### Calculated gap between filled and empty levels and maximum atomic spin moment for point defects in crystals that contain silver

Calculated gap between filled and empty levels and maximum atomic spin moment are given for 18 point defects in crystals that contain silver. The calculations were done with HSE06 in VASP. Relaxation of the structures was done beforehand, with PBEsol.

| crystal | crystal structure | defect | gap between filled and empty levels (eV) | max. spin moment of an atom (μB) |
|---|---|---|---|---|
| CoAgO2 | R-3m | Co-on-Ag antisite, cell of 28 atoms | 1.87 | 2.09 |
| TlAgGeF6 | F-43m | V-doped, cell of 36 atoms | 3.10 | 0.96 |
| In2CuAgTe4 | I-4 | Ti-doped, cell of 32 atoms | 1.05 | 0.95 |
| AgBC4N4 | P-43m | Al-doped, cell of 40 atoms | 2.65 | 0.58 |
| Li5AgCl6 | P-3m1 | Se-doped, cell of 48 atoms | 0.00 | 0.50 |
| Ag2O | P4_2/nnm | Pt-doped, −0.8% biaxial strain in the (001) plane, cell of 24 atoms | 0.00 | 0.50 |
| Cs2InAgBr6 | Fm-3m | 8.33% Se | 0.99 | 0.44 |
| AgCSN | C2/c | Sb-doped, cell of 32 atoms | 0.82 | 0.39 |
| AgGaS2 | I-42d | N-doped, cell of 32 atoms | 0.42 | 0.34 |
| GaAgTe2 | I-42d | Se-doped, cell of 32 atoms | 0.52 | 0.33 |
| Ga2CuAgO4 | P-6m2 | Ga vacancy, cell of 31 atoms | 0.00 | 0.31 |
| NaAgBr2 | R-3m | S-doped, cell of 28 atoms | 0.73 | 0.29 |
| Ag2BiO3 | Pc | Bi vacancy (site 2 of 2), cell of 23 atoms | 0.23 | 0.24 |
| AlAgO2 | P6_3/mmc | N-doped, cell of 32 atoms | 0.58 | 0.24 |
| AlAgS2 | P3m1 | 5.56% P | 0.00 | 0.21 |
| Cs2AlAgCl6 | Fm-3m | Ag vacancy, cell of 39 atoms | 0.28 | 0.14 |
| Li3Ag3BrCl5 | P3m1 | Ag vacancy (site 2 of 3), cell of 35 atoms | 0.00 | 0.08 |
| Rb2AgSb | Cmcm | 12.5% Mg | 0.00 | 0.03 |

A close pair in maximum atomic spin moment is formed by V-doped TlAgGeF6 and Ti-doped In2CuAgTe4, with 0.96 μB and 0.95 μB. In gap between filled and empty levels they are clearly apart: 3.10 eV and 1.05 eV. In most cases, a larger maximum atomic spin moment goes with a larger gap between filled and empty levels. Exceptions may occur. One exception is Se-doped Li5AgCl6 compared with N-doped AlAgO2: Se-doped Li5AgCl6 has the larger maximum atomic spin moment of the two (0.50 μB against 0.24 μB), yet its gap between filled and empty levels is smaller (0.00 eV against 0.58 eV).